This table brings together the band gap and lattice parameter a of 7 crystals of space group P4mm that contain sulfur. The numbers come from calculations with r2SCAN+rVV10 in VASP 6.6.1.

| crystal | band gap (eV) | a (Å) |
|---|---|---|
| Cd4TeSeS2 | 0.00 | 3.95 |
| LiNbS3 | 0.00 | 4.70 |
| GeSnS2 | 0.33 | 4.70 |
| MgSnS2 | 0.92 | 4.88 |
| MgSn5S6 | 0.36 | 4.86 |
| Pb2SeS | 0.48 | 4.27 |
| CdSnS2 | 0.00 | 5.01 |

The lattice parameter a does not follow the band gap in any obvious way here. At the top of the range, the lattice parameter a of CdSnS2 is largest, at 5.01 Å. At the bottom sits Cd4TeSeS2, with 3.95 Å.